# Values of minimum direct gap and electron affinity in films that contain carbon

This entry gives the calculated minimum direct gap and electron affinity for 12 films that contain carbon, obtained with HSE06@PBE in GPAW. The geometries rest on a prior relaxation with PBE, a different method from the one used for the values.

| crystal | crystal structure | film | minimum direct gap (eV) | electron affinity (eV) |
|---|---|---|---|---|
| Si3Pb2C5(100) | C2 | 3.7 Å | 1.07 | 3.4 |
| CaPbB4C4(100) | I422 | 8.1 Å | 1.14 | 3.8 |
| Si3GeC2(110) | C222_1 | 13.7 Å | 1.33 | 3.9 |
| ZrSiC2(10-10) | P6_3mc | 8.8 Å | 1.34 | 3.4 |
| HfSiC2(11-20) | R3m | 8.3 Å | 1.58 | 2.7 |
| K2PdC2(11-20) | P-3m1 | 5.2 Å | 1.84 | 0.7 |
| Ga2CS(11-20) | R3m | 3.5 Å | 2.67 | 3.6 |
| Al2CS(11-20) | R3m | 3.5 Å | 2.71 | 2.7 |
| Al2CO(11-20) | P-6m2 | 6.9 Å | 3.51 | 2.6 |
| GeSiC2(110) | I-42d | 6.4 Å, H-capped | 3.51 | 2.0 |
| NaC(110) | I4_1/acd | 9.6 Å | 4.57 | 1.3 |
| Si2CN4(100) | Aea2 | 5.5 Å | 5.05 | 2.4 |

A larger electron affinity generally goes along with a smaller minimum direct gap in this table, although the trend is not strict. Al2CO(11-20) runs against this trend. Its electron affinity is larger than that of K2PdC2(11-20) (2.6 eV against 0.7 eV), yet its minimum direct gap is larger (3.51 eV against 1.84 eV). No crystal here exceeds Si3GeC2(110) in electron affinity (3.9 eV), and none falls below K2PdC2(11-20) (0.7 eV).